What follows is a table of 7 crystals that contain arsenic together with their band gap and longitudinal speed of sound, each value calculated with LDA in VASP 6.6.1.

| crystal | structure | band gap (eV) | longitudinal speed of sound (km/s) |
|---|---|---|---|
| Al3In3As5P | P3m1 | 0.510 | 4.93 |
| Al2GaSbAs2 | P3m1 | 0.000 | 5.03 |
| GaB2SbAs2 | P3m1 | 0.185 | 5.93 |
| TiAs | rock salt | 0.000 | 6.12 |
| NbAs | I4_1md | 0.000 | 6.15 |
| RuAs2 | Pnnm | 0.415 | 6.29 |
| FeAs2 | Pnnm | 0.187 | 6.56 |

No clear connection between the band gap and the longitudinal speed of sound can be seen in these results.

As is common for LDA, the calculated band gaps are typically smaller than measured band gaps. These calculations leave open whether all the crystals can be made, since some of them have so far existed only on paper.